The 6 crystals of space group I4/mmm in the table below are compared by their density of states near the Fermi level and formation energy. Every entry is a calculated value, obtained with SCAN+rVV10 as implemented in VASP.

| crystal | DOS within 0.2 eV of the Fermi level (states/eV per atom) | formation energy (eV/atom) |
|---|---|---|
| Ti2TaW5 | 1.0 | −0.0309 |
| TaW5Mo2 | 0.4 | −0.0564 |
| TaNb2W5 | 0.4 | −0.0800 |
| NbAl5Pt2 | 0.4 | −0.7978 |
| NbAl5Ni2 | 0.3 | −0.6123 |
| NbAl5Ir2 | 0.1 | −0.8116 |

Among these crystals, Ti2TaW5 has the highest formation energy, at −0.0309 eV/atom, and NbAl5Ir2 the lowest, at −0.8116 eV/atom. Read row by row, the table suggests that the formation energy mostly follows the density of states near the Fermi level upward. The tendency does not hold everywhere. For NbAl5Pt2, the density of states near the Fermi level is 0.4 states/eV per atom, above the 0.3 states/eV per atom of NbAl5Ni2, but the formation energy of NbAl5Pt2, −0.7978 eV/atom, is lower than that of NbAl5Ni2, −0.6123 eV/atom.